### Calculated density, shear modulus and formation energy of crystals of four elements

The table lists the density, shear modulus and formation energy of 9 crystals of four elements. The values were calculated with PBEsol in the unnamed plane-wave code.

```
crystal	structure	density (g/cm³)	shear modulus (GPa)	formation energy (eV/atom)
Ba2HfTiO6	Amm2	7.3	92.86	-3.321
HfNbSiC	P4/mmm	8.9	106.35	-0.137
Zn4Te2SeS	P2/m	6.6	32.66	-0.286
Al2GaIn3N6	Cm	5.9	72.91	-0.481
PtIrSiGe	Pmc2_1	13.4	91.94	-0.604
Be2Cd2Te3Se	C2	5.7	24.96	-0.418
WMoSiGe3	Amm2	10.1	159.56	-0.219
HfTiPb2N4	Pmc2_1	8.7	35.15	-0.684
Mg2SiGeAs4	I-4	3.9	25.85	-0.261
```

Of the crystals in the table, WMoSiGe3 has the highest shear modulus, at 159.56 GPa. Be2Cd2Te3Se has the lowest, at 24.96 GPa. Most crystals with a higher density also show a higher shear modulus. The tendency does not hold for PtIrSiGe and HfNbSiC. The density of PtIrSiGe is higher: 13.4 g/cm³ against 8.9 g/cm³. But its shear modulus is lower: 91.94 GPa against 106.35 GPa. The mean shear modulus is 95.92 GPa for the 4 crystals that contain silicon. It is 51.71 GPa for the rest.